## Mean nearest-neighbour distance and minimum optical phonon frequency calculated for crystals of space group Cmmm that contain tin

The table below lists the mean nearest-neighbour distance and minimum optical phonon frequency of 12 crystals of space group Cmmm that contain tin, all calculated with PBEsol in the unnamed plane-wave code.

```
crystal     mean nearest-neighbour distance (Å)  min. optical phonon at Γ (cm⁻¹)
Cd2SnPbS4                                2.7828                               45
Ge3Sn                                    2.6690                               45
Ba3Ti2SnO9                               2.1407                             −229
ZrSnO4                                   2.0778                              117
Sn3PbO8                                  2.0763                               82
HfSn3O8                                  2.0683                               94
TiSnO4                                   1.9784                             −105
GeSn3O8                                  1.9728                              109
GeSnO4                                   1.9288                              116
SiSn2PbO8                                1.9262                               85
SnSiO4                                   1.8380                              136
Si3SnO8                                  1.8075                              176
```

The minimum optical phonon frequency tends to run against the mean nearest-neighbour distance. Crystals whose mean nearest-neighbour distance is larger mostly show a lower minimum optical phonon frequency, though not in every case. ZrSnO4 is an exception: its mean nearest-neighbour distance is larger than that of SiSn2PbO8 (2.0778 Å against 1.9262 Å), yet its minimum optical phonon frequency is higher, 117 cm⁻¹ against 85 cm⁻¹. Cd2SnPbS4 and Ba3Ti2SnO9 also do not follow the tendency. With 2.7828 Å, the mean nearest-neighbour distance of Cd2SnPbS4 is larger than the 2.1407 Å of Ba3Ti2SnO9, while the minimum optical phonon frequency of Cd2SnPbS4, 45 cm⁻¹, is higher than that of Ba3Ti2SnO9, −229 cm⁻¹. The largest mean nearest-neighbour distance in the table belongs to Cd2SnPbS4 (2.7828 Å), the smallest to Si3SnO8 (1.8075 Å). For TiSnO4 the mean nearest-neighbour distance is 1.9784 Å, for GeSn3O8 it is 1.9728 Å, hardly different. The minimum optical phonon frequency of the two, −105 cm⁻¹ and 109 cm⁻¹, differs clearly. Negative values among the phonon frequencies above are the customary way of writing imaginary frequencies. When one appears, we conclude that the structure is not stable in this form.